For 8 crystals that contain tungsten, we calculated the volume per atom, density and formation energy using PET-OMat-S+D3(BJ) as implemented in UPET, and the results are collected here.

| crystal | structure | volume per atom (Å³) | density (g/cm³) | formation energy (eV/atom) |
|---|---|---|---|---|
| W2Se3S | P2/m | 19.387 | 9.09 | −0.6543 |
| W2Se3S | P2_1/m | 19.439 | 9.06 | −0.6541 |
| W2Se3S | Pmn2_1 | 19.423 | 9.07 | −0.6536 |
| W2Se3S | P-3m1 | 19.355 | 9.10 | −0.6492 |
| W3MoTe3Se4S | Pm | 21.367 | 8.93 | −0.4406 |
| W2Mo2Te3Se5 | P3m1 | 21.502 | 8.61 | −0.4340 |
| W2TeSe3 | Pmn2_1 | 21.260 | 9.53 | −0.4234 |
| WMoTe2Se2 | Pmn2_1 | 22.974 | 8.35 | −0.3372 |

WMoTe2Se2 shows the largest volume per atom in the table, at 22.974 Å³, while W2Se3S (P-3m1) shows the smallest, at 19.355 Å³. The volume per atom and the formation energy broadly rise together: where the volume per atom is larger, the formation energy is mostly higher. An exception appears for W2Se3S (P2_1/m) and W2Se3S (P-3m1), where W2Se3S (P2_1/m) has the larger volume per atom (19.439 Å³ against 19.355 Å³) but a lower formation energy (−0.6541 eV/atom against −0.6492 eV/atom). The 4 crystals that contain tellurium have a mean volume per atom of 21.776 Å³, compared with 19.401 Å³ for the rest.